For 16 films with (100) faces, we calculated the electron affinity, mean nearest-neighbour distance and surface energy with r2SCAN in VASP 6.6.1, and the results are listed in the table.

| crystal | crystal structure | film | electron affinity (eV) | mean nearest-neighbour distance (Å) | surface energy (J/m²) |
|---|---|---|---|---|---|
| K5Br2Cl3(100) | C2/m | 6.6 Å | 1.6 | 2.98 | 0.4 |
| Cd5Te4Se(100) | I-4m2 | 6.8 Å | 3.8 | 2.74 | 0.3 |
| Al2InSb3(100) | I-4m2 | 8.9 Å | 4.0 | 2.69 | 0.6 |
| AlGa2Sb3(100) | Imm2 | 6.5 Å | 4.6 | 2.65 | 0.6 |
| AlGa4Sb5(100) | Imm2 | 4.4 Å | 3.8 | 2.61 | 0.5 |
| Al2GaSb2As(100) | Imm2 | 8.6 Å | 4.0 | 2.51 | 0.6 |
| Ga2In3P5(100) | C2 | 18.0 Å | 3.3 | 2.42 | 1.2 |
| AlGa4As5(100) | Imm2 | 4.0 Å | 3.6 | 2.39 | 0.6 |
| Zn3TeSeS(100) | Imm2 | 8.1 Å | 3.5 | 2.39 | 0.4 |
| Sr4MgZnN4(100) | Cmmm | 5.4 Å | 2.5 | 2.16 | 0.5 |
| ZrO2(100) | P4_2/nmc | 9.0 Å | 1.9 | 2.06 | 1.6 |
| HfO2(100) | P4_2/nmc | 8.9 Å | 1.6 | 2.04 | 1.7 |
| Al2PN(100) | P-4m2 | 12.4 Å | 4.0 | 2.04 | 1.0 |
| SnO2(100) | rutile | 9.7 Å | 6.3 | 2.03 | 1.5 |
| ZrTiO4(100) | Pmma | 3.9 Å | 4.1 | 1.90 | 0.8 |
| ZrGeO4(100) | Cmmm | 6.5 Å | 6.0 | 1.89 | 0.8 |

Of all the crystals listed, K5Br2Cl3(100) has the largest mean nearest-neighbour distance (2.98 Å) and ZrGeO4(100) the smallest (1.89 Å). In most cases, going to a crystal with a larger mean nearest-neighbour distance brings a lower surface energy. A counterexample is Al2InSb3(100), which has a larger mean nearest-neighbour distance than Zn3TeSeS(100) (2.69 Å against 2.39 Å) and still a surface energy that is higher (0.6 J/m² against 0.4 J/m²). Another pair that goes against the trend is ZrO2(100) and ZrGeO4(100). The mean nearest-neighbour distance of ZrO2(100) is larger, 2.06 Å versus 1.89 Å, but its surface energy of 1.6 J/m² is higher than the 0.8 J/m² of ZrGeO4(100). A similar mean nearest-neighbour distance does not mean a similar surface energy. For ZrO2(100) the values are 2.06 Å and 1.6 J/m², for Al2PN(100) they are 2.04 Å and 1.0 J/m².